This data set lists the degree of spin polarisation near the Fermi level, net spin moment per atom and density of states near the Fermi level of 9 crystals of space group P4/mmm, all calculated with revTPSS in VASP. Structural relaxation was done in a separate, earlier step with PBE, and the values here were computed on the resulting structures. Calculations of this kind do not show whether all of these crystals can actually be made, and some of them exist only on paper.

| crystal | degree of spin polarisation (%) | net moment per atom (μB) | DOS within 0.2 eV of the Fermi level (states/eV per atom) |
|---|---|---|---|
| Ba2TaRuO6 | 57.1 | 0.11 | 0.239 |
| Fe3Ni2 | 48.5 | 1.85 | 0.649 |
| Ba2RuSnO6 | 75.3 | 0.21 | 0.258 |
| Ba2TaMnO6 | 98.5 | 0.40 | 0.072 |
| InFePd6 | 17.5 | 0.56 | 0.716 |
| CdCoO2 | 95.2 | 0.75 | 0.557 |
| Ba2TaFeO6 | 62.4 | 0.43 | 0.209 |
| Mn2ZnCd | 53.4 | 1.69 | 0.828 |
| AlFe2Co | 72.8 | 1.51 | 0.744 |

The net spin moment per atom ranges from 0.11 μB for Ba2TaRuO6 up to 1.85 μB for Fe3Ni2. Across the table, crystals with a higher density of states near the Fermi level tend to have a larger net spin moment per atom as well, although the trend is not strict. One departure from this trend is Ba2TaRuO6: its density of states near the Fermi level of 0.239 states/eV per atom is higher than that of Ba2TaMnO6 (0.072 states/eV per atom), yet its net spin moment per atom, 0.11 μB, is smaller than the 0.40 μB of Ba2TaMnO6. A further exception is Ba2RuSnO6, which has a higher density of states near the Fermi level than Ba2TaFeO6 (0.258 states/eV per atom against 0.209 states/eV per atom), yet its net spin moment per atom, at 0.21 μB, is smaller than that of Ba2TaFeO6, which is 0.43 μB. Splitting the table into the 5 crystals that contain oxygen and all others gives mean net spin moments per atom of 0.38 μB and 1.40 μB, respectively.